Volume per atom and minimum direct gap of crystals of space group P3m1

Listed below are 9 crystals of space group P3m1 with their volume per atom and minimum direct gap, as calculated with r2SCAN+D3(BJ) in VASP. Mean atomic masses were taken from the composition given by each formula and were not part of the calculated results.

```
crystal      volume per atom (Å³)  mean atomic mass (u)  minimum direct gap (eV)
Zn2PBr                      23.33                 60.41                     0.24
Bi5AsTe5Se4                 30.98                138.25                     0.27
WMoSe3S                     19.80                 91.46                     1.02
SbTeI                       36.45                125.42                     1.05
W2TeSeS2                    20.19                106.40                     1.36
Ga3AsP2                     20.76                 57.67                     1.76
MgZnO2                      11.69                 30.42                     2.34
Al2InP3                     21.84                 43.62                     2.51
PbI2                        42.96                153.67                     2.65
```

A higher mean atomic mass mostly went together with a larger volume per atom. An exception was WMoSe3S: its mean atomic mass of 91.46 u was higher than the 43.62 u of Al2InP3, yet its volume per atom, 19.80 Å³, was smaller than that of Al2InP3, 21.84 Å³.